Calculated values of the formation energy and density of states near the Fermi level are reported for 16 crystals of three elements. VASP 6.6.1 was used throughout, with PBEsol as the method. The mean atomic mass in the table is not a result of the calculations but follows directly from the chemical formula.

| crystal | mean atomic mass (u) | formation energy (eV/atom) | DOS within 0.2 eV of the Fermi level (states/eV per atom) |
|---|---|---|---|
| LaMn2Co3 (P6/mmm) | 70.93 | 0.050 | 1.132 |
| SrPt2O6 (P-31m) | 63.75 | −1.124 | 1.102 |
| TaCo2Mo (Cmmm) | 98.69 | −0.059 | 0.934 |
| ZnFeNi2 (Pmmm) | 59.65 | −0.121 | 0.681 |
| CaTl2Sn (P4/mmm) | 141.89 | −0.347 | 0.518 |
| Sn3P2S3 (P-62m) | 64.28 | 0.167 | 0.514 |
| Ti2WN3 (I4/mmm) | 53.60 | −1.323 | 0.495 |
| Ti2VC2 (P6_3/mmc) | 34.14 | −0.637 | 0.485 |
| AlNiCu (Fmmm) | 49.74 | −0.049 | 0.445 |
| HfVB2 (Pmn2_1) | 62.76 | −0.760 | 0.415 |
| Ti2WSi2 (P4/mbm) | 67.15 | −0.740 | 0.406 |
| LiAu2F6 (P321) | 57.21 | −1.278 | 0.373 |
| CuPdP (P-62m) | 66.98 | −0.222 | 0.347 |
| Li2AlTl (Heusler) | 61.31 | −0.151 | 0.297 |
| Si5Ge2C3 (I-4m2) | 32.17 | 0.206 | 0.220 |
| BeGeSb2 (P3m1) | 81.29 | 0.122 | 0.164 |

No consistent trend linking the mean atomic mass to the formation energy can be identified from the values listed. When the crystals are grouped, the 3 that contain titanium show a mean formation energy of −0.900 eV/atom, while the remainder show −0.274 eV/atom. Among the crystals considered, Si5Ge2C3 has the highest formation energy, at 0.206 eV/atom, while the lowest formation energy, −1.323 eV/atom, is obtained for Ti2WN3.